Calculated volume per atom and density for crystals of space group Cmmm

Table of volume per atom and density for 7 crystals of space group Cmmm. The calculations were done in VASP 6.6.1 with PBE+D3(BJ). The mean atomic mass is not a calculated result. It follows directly from the formula.

```
crystal  mean atomic mass (u)  volume per atom (Å³)  density (g/cm³)
Te                      127.6                  30.2             7.01
Ge                       72.6                  18.6             6.49
KGe2                     61.5                  27.6             3.69
CaSe                     59.5                  23.5             4.21
TiAl2                    33.9                  15.3             3.68
H2Se                     27.0                  12.9             3.49
C4F                      13.4                  10.1             2.20
```

The volume per atom runs from 10.1 Å³ for C4F up to 30.2 Å³ for Te. Roughly speaking, volume per atom follows mean atomic mass: a higher mean atomic mass mostly goes with a larger volume per atom. Not every pair follows it. For Ge the mean atomic mass is 72.6 u and for KGe2 it is 61.5 u, but the volume per atom of Ge (18.6 Å³) is smaller than that of KGe2 (27.6 Å³).